### Formation energy and volume per atom of crystals that contain copper, computed values

For 12 crystals that contain copper, the formation energy and volume per atom given here were obtained from PBE+D3(BJ) calculations carried out with VASP.

| crystal | formation energy (eV/atom) | volume per atom (Å³) |
|---|---|---|
| Al2CuSnO6 (P-3m1) | -1.94 | 11.055 |
| MgCuS2 (P-6m2) | -0.62 | 19.312 |
| GaCuI3Br (Cm) | -0.58 | 29.444 |
| CuCl2 (R-3m) | -0.50 | 19.610 |
| CuHgI4 (P-4m2) | -0.43 | 35.403 |
| CuS2 (Pnnm) | -0.24 | 15.937 |
| CuBr2 (P4/mmm) | -0.19 | 29.635 |
| GaCuTeSe (P-3m1) | -0.04 | 24.619 |
| CuTe (Pmmn) | -0.01 | 21.294 |
| CuBiTe2 (P-4m2) | 0.18 | 29.247 |
| InCu (R-3m) | 0.20 | 17.569 |
| CuSe2C2N2 (P-1) | 0.40 | 18.446 |

Across these entries, the volume per atom does not follow the formation energy in any recognizable way. The formation energy ranges from -1.94 eV/atom for Al2CuSnO6 up to 0.40 eV/atom for CuSe2C2N2.